The maximum instantaneous d-shell moment and maximum lasting d-shell moment below were calculated for 12 crystals that contain sulfur with PBEsol+DMFT, using w2dynamics. Relaxation of the structures was done earlier with r2SCAN+D3(BJ), not with the method used here. The calculations assume a paramagnet at 600 K. Mean atomic masses come from the formulas, not from the calculations.

```
crystal           max. instantaneous moment of a d shell (μB)  mean atomic mass (u)  max. lasting moment of a d shell (μB)
HfTiVTe2S4 (Cm)                                          2.50                  73.4                                   2.10
NbW2MoS8 (Pmm2)                                          1.74                  67.8                                   0.12
TaNbS4 (C2/m)                                            1.69                  67.0                                   0.24
TaNbS4 (Pm)                                              1.69                  67.0                                   0.25
VSb2S6 (R3)                                              1.86                  54.1                                   0.36
NbS2 (P6_3/mmc)                                          1.69                  52.3                                   0.24
NbS2 (CdI2 type)                                         1.68                  52.3                                   0.15
ZrTiS6 (Pm)                                              1.48                  41.4                                   0.00
NiS2 (CdI2 type)                                         1.03                  40.9                                   0.06
TiS2 (R3m)                                               1.45                  37.3                                   0.04
TiS5 (Cmcm)                                              1.49                  34.7                                   0.00
VS6N2 (R3)                                               1.79                  30.1                                   0.15
```

At 2.50 μB, the maximum instantaneous d-shell moment of HfTiVTe2S4 is the largest in the table. At 1.03 μB, that of NiS2 is the smallest. On the whole, the maximum instantaneous d-shell moment is larger where the maximum lasting d-shell moment is larger. Compare TaNbS4 (Pm) and VS6N2: the maximum lasting d-shell moment of TaNbS4 (Pm) is larger (0.25 μB against 0.15 μB), but its maximum instantaneous d-shell moment is smaller (1.69 μB against 1.79 μB). The maximum instantaneous d-shell moment averages 2.05 μB among the 3 crystals that contain vanadium and 1.55 μB among the rest.